Computed substitution energy and density of states near the Fermi level of selected point defects in crystals that contain platinum

The table lists the substitution energy and density of states near the Fermi level of 12 point defects in crystals that contain platinum, calculated with PBE in SIESTA 5.4.2.

```
crystal,crystal structure,defect,substitution energy (eV),DOS within 0.4 eV of the Fermi level (states/eV per atom)
NiPtSi2,Pmc2_1,"Co-doped, cell of 32 atoms",-0.2,0.267
Li4Ga2PdPt,R3m,"Ge-doped, cell of 32 atoms",0.1,0.328
BaPtP,P2_13,"Se-doped, cell of 24 atoms",0.2,0.404
Ni5Pt3Si8,Pm,"Mn-doped, cell of 32 atoms",0.2,0.313
CoPtSi2,Pmc2_1,"Fe-doped, cell of 32 atoms",0.4,0.299
TaPt4MoSi6,Pm,"As-doped, cell of 24 atoms",1.0,0.244
Co2PdPtSi2,P-4m2,"Au-doped, cell of 24 atoms",1.0,0.479
PdPt5Si3,C2,"Au-doped, cell of 36 atoms",1.3,0.285
PdPt3Si4,Pm,"Au-doped, cell of 32 atoms",1.7,0.279
Pt3IrSi4,Pm,"Sb-doped, cell of 32 atoms",1.9,0.250
PtIrO4,P-42_1m,"Cl-doped, cell of 24 atoms",2.6,0.605
CoPtSi4,R-3m,"Al-doped, cell of 24 atoms",3.0,0.304
```

Of all entries, Al-doped CoPtSi4 shows the highest substitution energy (3.0 eV) and Co-doped NiPtSi2 the lowest substitution energy (-0.2 eV). In this set, the density of states near the Fermi level is no guide to the substitution energy. Fe-doped CoPtSi2 and Al-doped CoPtSi4 have nearly the same density of states near the Fermi level (0.299 states/eV per atom and 0.304 states/eV per atom) but clearly different substitution energy (0.4 eV and 3.0 eV). The defects considered are neutral, and atoms are exchanged with the pure elements.